# Films with (11-20) faces: surface energy and band gap

What this table holds is the surface energy and band gap of 10 films with (11-20) faces. None of it is measured: every value comes from PBEsol calculations run in VASP.

```
crystal             crystal structure   film  surface energy (J/m²)  band gap (eV)
MgZn3S4(11-20)                   P3m1  3.8 Å                   0.43           3.22
CdS(11-20)                   wurtzite  4.1 Å                   0.35           2.37
InAs(11-20)                  wurtzite  4.3 Å                   0.43           1.73
Al2Ga2InAs5(11-20)                R3m  4.1 Å                   0.56           1.65
AlGaSbP(11-20)                   P3m1  8.2 Å                   0.46           1.17
In3NiPd(11-20)                   P3m1  8.9 Å                   1.04           0.00
KLiNb2Se4(11-20)                P-3m1  3.5 Å                   0.92           0.00
YAuGe(11-20)                   P6_3mc  6.6 Å                   1.45           0.00
Ga2TeSe(11-20)                   R-3m  7.9 Å                   0.38           0.00
Zr2HfNbN4(11-20)                P-6m2  6.2 Å                   2.67           0.00
```

On the whole, the larger the band gap, the lower the surface energy, as a rule rather than without fail. Compare Al2Ga2InAs5(11-20) with Ga2TeSe(11-20). The band gap is larger for Al2Ga2InAs5(11-20) (1.65 eV against 0.00 eV), but the surface energy of Al2Ga2InAs5(11-20) is higher (0.56 J/m² against 0.38 J/m²). Of all the crystals here, the surface energy is highest for Zr2HfNbN4(11-20) (2.67 J/m²) and lowest for CdS(11-20) (0.35 J/m²).